Below are bulk modulus, density, mean nearest-neighbour distance and elastic constant C44 of 8 crystals of two elements. We calculated them with the unnamed code at the r2SCAN level.

```
crystal            bulk modulus (GPa)  density (g/cm³)  mean nearest-neighbour distance (Å)  C44 (GPa)
MgS (zinc blende)                59.9            2.063                               2.4517         32
HgS (rock salt)                  77.4            9.190                               2.7598         26
LaS (rock salt)                  84.5            5.560                               2.9445         25
CeS (rock salt)                  90.6            6.221                               2.8430         34
CoSi2 (fluorite)                197.0            5.092                               2.3015        101
SnO2 (fluorite)                 227.9            7.694                               2.1941         17
PdRu (P-3m1)                    243.1           12.107                               2.6380         51
IrRu (P-3m1)                    358.6           17.550                               2.6578        114
```

On the whole, the bulk modulus is higher in crystals whose density is higher. An example against the trend: HgS has a density of 9.190 g/cm³, CoSi2 one of 5.092 g/cm³. The bulk modulus of HgS is 77.4 GPa, which is lower than 197.0 GPa for CoSi2.

Of all entries, IrRu has the highest bulk modulus, 358.6 GPa. MgS has the lowest one, 59.9 GPa. Among the entries, 4 contain sulfur. Their bulk modulus averages 78.1 GPa, while the other crystals average 256.6 GPa.